Volume per atom and band gap for a set of crystals of space group Fm-3m

The table below lists the volume per atom and band gap of 15 crystals of space group Fm-3m, as calculated with r2SCAN+D3(BJ) in GPAW. It should be kept in mind that the mean atomic mass depends only on the formula and is not a computed result.

\begin{tabular}{lrrr}
\hline
crystal & mean atomic mass (u) & volume per atom (Å³) & band gap (eV) \\
\hline
K2NaAsCl6 & 38.88 & 26.6 & 3.374 \\
Li3Pb & 57.00 & 17.9 & 0.000 \\
Cs2SnF6 & 55.39 & 20.7 & 6.904 \\
Li3Ag & 32.17 & 16.1 & 0.000 \\
Cs3Bi & 151.93 & 50.0 & 0.913 \\
Li3In & 33.91 & 17.7 & 0.000 \\
K3Bi & 81.57 & 38.2 & 0.892 \\
Rb2LiInCl6 & 50.54 & 25.6 & 3.644 \\
Li3Ge & 23.36 & 14.5 & 0.000 \\
Li3Bi & 57.45 & 18.2 & 0.783 \\
Cs2SiF6 & 45.32 & 19.1 & 8.223 \\
K2SiF6 & 24.47 & 14.0 & 8.769 \\
Na3As & 35.97 & 21.4 & 0.999 \\
Li3As & 23.94 & 13.8 & 1.664 \\
RbKCd2F6 & 46.34 & 16.9 & 3.821 \\
\hline
\end{tabular}

- The volume per atom ranges from 13.8 Å³ for Li3As to 50.0 Å³ for Cs3Bi.
- The mean atomic mass and the volume per atom are seen to rise together in most cases, so that crystals with a higher mean atomic mass tend to show a larger volume per atom.
- If Li3Pb is compared with K2NaAsCl6, the tendency is seen to be reversed. The mean atomic mass of Li3Pb (57.00 u) is higher than that of K2NaAsCl6 (38.88 u), whereas its volume per atom (17.9 Å³) is smaller than that of K2NaAsCl6 (26.6 Å³).
- A mean volume per atom of 35.5 Å³ is obtained for the 3 crystals that contain bismuth, and one of 18.7 Å³ for the rest.